### Table: volume per atom and density of crystals that contain aluminium

The table below lists the volume per atom and density of 8 crystals that contain aluminium, all calculated with GFN1-xTB in tblite.

\begin{tabular}{lrrr}
\hline
crystal & structure & volume per atom (Å³) & density (g/cm³) \\
\hline
Al2InBP4 & Pmm2 & 19.869 & 3.17 \\
Al2Ga2As3N & P-4m2 & 19.570 & 4.58 \\
Al5In3As2P6 & C2 & 23.068 & 3.67 \\
Al7As4P3 & C2 & 21.465 & 3.21 \\
Al5GaP6 & P-4m2 & 21.605 & 2.50 \\
AlGa3AsP3 & R3m & 22.419 & 3.74 \\
Al4SbP3 & Pmm2 & 22.097 & 3.03 \\
Al4SbAsP2 & R3m & 22.184 & 3.43 \\
\hline
\end{tabular}

No clear relation between the volume per atom and the density was seen in this table. The density follows from the mean atomic mass and the volume per atom: divide the first, in u, by the second, in Å³, and multiply by 1.6605 to obtain g/cm³. Al2Ga2As3N came out with the highest density (4.58 g/cm³), while Al5GaP6 had the lowest density (2.50 g/cm³).